**Crystals of space group P-42_1m: lattice parameter c, maximum zone-centre phonon frequency without LO shift and mean nearest-neighbour distance**

For 6 crystals of space group P-42_1m, the lattice parameter c, maximum zone-centre phonon frequency without LO shift and mean nearest-neighbour distance were calculated with PBEsol using Quantum ESPRESSO, and the results are given below.

| crystal | c (Å) | max. phonon at Γ, no LO shift (cm⁻¹) | mean nearest-neighbour distance (Å) |
|---|---|---|---|
| YAgTe2 | 4.710 | 176.59 | 2.891 |
| BaSe3 | 4.140 | 243.05 | 2.629 |
| BaS3 | 4.109 | 458.58 | 2.358 |
| HfTiO4 | 6.163 | 797.20 | 1.969 |
| HfGeO4 | 6.143 | 807.65 | 1.935 |
| SiGeO4 | 5.576 | 872.60 | 1.794 |

When sorted by mean nearest-neighbour distance, the crystals appear in exactly the reverse order of that obtained when sorted by maximum zone-centre phonon frequency without LO shift, without exception. When the table is divided into the 3 crystals that contain oxygen and the rest, mean values of the maximum zone-centre phonon frequency without LO shift of 825.82 cm⁻¹ and 292.74 cm⁻¹ are found. At the upper end of the range of maximum zone-centre phonon frequency without LO shift lies SiGeO4 with 872.60 cm⁻¹. At the lower end lies YAgTe2 with 176.59 cm⁻¹.